Covered here: 11 crystals that contain hydrogen, each with its minimum optical phonon frequency, elastic constant C13, Young's modulus and density as calculated by PET-OMat-S in UPET.

```json
[
  {"crystal": "Li2PdH4 (I4/mmm)", "min. optical phonon at Γ (cm⁻¹)": 222, "C13 (GPa)": 6, "Young's modulus (GPa)": 43, "density (g/cm³)": 3.17},
  {"crystal": "ThV2H2 (P6/mmm)", "min. optical phonon at Γ (cm⁻¹)": 171, "C13 (GPa)": 53, "Young's modulus (GPa)": 124, "density (g/cm³)": 8.59},
  {"crystal": "Ca2PH (P3m1)", "min. optical phonon at Γ (cm⁻¹)": 145, "C13 (GPa)": 12, "Young's modulus (GPa)": 23, "density (g/cm³)": 1.89},
  {"crystal": "SrPH (R3m)", "min. optical phonon at Γ (cm⁻¹)": 145, "C13 (GPa)": 21, "Young's modulus (GPa)": 52, "density (g/cm³)": 3.15},
  {"crystal": "LiScCoH5 (P4/nmm)", "min. optical phonon at Γ (cm⁻¹)": 125, "C13 (GPa)": 22, "Young's modulus (GPa)": 86, "density (g/cm³)": 2.90},
  {"crystal": "ThFe2H2 (P6/mmm)", "min. optical phonon at Γ (cm⁻¹)": 111, "C13 (GPa)": 69, "Young's modulus (GPa)": 139, "density (g/cm³)": 9.89},
  {"crystal": "NaLiGaH2 (I4mm)", "min. optical phonon at Γ (cm⁻¹)": 109, "C13 (GPa)": 18, "Young's modulus (GPa)": 45, "density (g/cm³)": 2.59},
  {"crystal": "SrSbH (R3m)", "min. optical phonon at Γ (cm⁻¹)": 96, "C13 (GPa)": 20, "Young's modulus (GPa)": 36, "density (g/cm³)": 4.35},
  {"crystal": "Sr2PH (P3m1)", "min. optical phonon at Γ (cm⁻¹)": 95, "C13 (GPa)": 14, "Young's modulus (GPa)": 29, "density (g/cm³)": 2.87},
  {"crystal": "LiAu2H6 (P321)", "min. optical phonon at Γ (cm⁻¹)": -67, "C13 (GPa)": 29, "Young's modulus (GPa)": 65, "density (g/cm³)": 7.96},
  {"crystal": "SrLi2PbH6 (P4/mmm)", "min. optical phonon at Γ (cm⁻¹)": -206, "C13 (GPa)": 21, "Young's modulus (GPa)": 82, "density (g/cm³)": 4.81}
]
```

Values of elastic constant C13 range from 6 GPa for Li2PdH4 up to 69 GPa for ThFe2H2. Crystals with a higher Young's modulus mostly have a higher elastic constant C13 as well, though not without exceptions. Li2PdH4 and Sr2PH run against this tendency: Li2PdH4 has the higher Young's modulus of the two (43 GPa against 29 GPa), yet its elastic constant C13 is lower (6 GPa against 14 GPa).

Negative entries in the phonon table denote imaginary frequencies, which indicate that the structure is not stable in this form. These calculations leave open whether each crystal can be made. Some are known only on paper.